For 7 crystals of space group R-3m, the effective hole mass, effective electron mass and density were calculated with rev-vdW-DF2 using VASP 6.6.1. The results are tabulated below.

| crystal | hole mass (mₑ) | electron mass (mₑ) | density (g/cm³) |
|---|---|---|---|
| ZnI2 | 0.67 | 0.4 | 5.499 |
| SnPbCl4 | 2.40 | 0.7 | 4.311 |
| SnPbI4 | 0.85 | 0.3 | 5.539 |
| KAsO2 | 1.91 | 0.4 | 4.212 |
| La2Te2S | 1.56 | 0.5 | 5.401 |
| InBi3S6 | 0.43 | 0.2 | 6.166 |
| MgCN2 | 1.19 | 0.9 | 2.455 |

- Crystals with a higher density mostly had a smaller effective electron mass.
- La2Te2S and KAsO2 went against this tendency. La2Te2S had the higher density (5.401 g/cm³ against 4.212 g/cm³), yet its effective electron mass (0.5 mₑ) was larger than that of KAsO2 (0.4 mₑ).
- The density was highest for InBi3S6, with 6.166 g/cm³, and lowest for MgCN2, with 2.455 g/cm³.